**Crystals that contain copper: mean nearest-neighbour distance, formation energy and density**

The entries in the table are the mean nearest-neighbour distance, formation energy and density of 12 crystals that contain copper, computed with PET-OMAD-S in UPET 0.3.1. The mean atomic mass in the table is not a result of the calculations but follows directly from the chemical formula.

| crystal | mean atomic mass (u) | mean nearest-neighbour distance (Å) | formation energy (eV/atom) | density (g/cm³) |
|---|---|---|---|---|
| In2CuSn2 (I4/mmm) | 106 | 2.99 | 0.05 | 7.756 |
| KCuTe (P4/nmm) | 77 | 2.92 | −0.50 | 4.867 |
| Cs2CuBiBr6 (P4/mmm) | 102 | 2.87 | −1.14 | 5.013 |
| Ta3Cu (Cu3Au type) | 152 | 2.84 | 0.13 | 15.540 |
| Y3Mg3CuAg2 (Amm2) | 69 | 2.83 | −0.08 | 5.204 |
| Cu3Sn (Pmmn) | 77 | 2.59 | −0.02 | 9.311 |
| ScCuSi (P-62m) | 46 | 2.54 | −0.73 | 5.015 |
| Cd3Cu3P4 (P-43m) | 65 | 2.43 | 0.13 | 5.939 |
| ZnCu2PbSe4 (I-4) | 89 | 2.43 | −0.29 | 6.375 |
| Cu3SbSe4 (I-42m) | 79 | 2.40 | −0.16 | 5.896 |
| CuBTe2 (I-42d) | 82 | 2.35 | 0.16 | 6.422 |
| Li2TiCu2S4 (Cm) | 35 | 2.29 | −0.99 | 3.268 |

Of the crystals listed, Ta3Cu has the highest density, 15.540 g/cm³, and Li2TiCu2S4 the lowest, 3.268 g/cm³. The density and the formation energy go roughly hand in hand: a higher density usually comes with a higher formation energy. An exception is found in Cu3Sn and Cd3Cu3P4, where the crystal with the higher density, Cu3Sn (9.311 g/cm³ against 5.939 g/cm³), has the lower formation energy, −0.02 eV/atom against 0.13 eV/atom.

Calculations of this kind cannot tell us whether all of these crystals can actually be made, and some of them exist only on paper.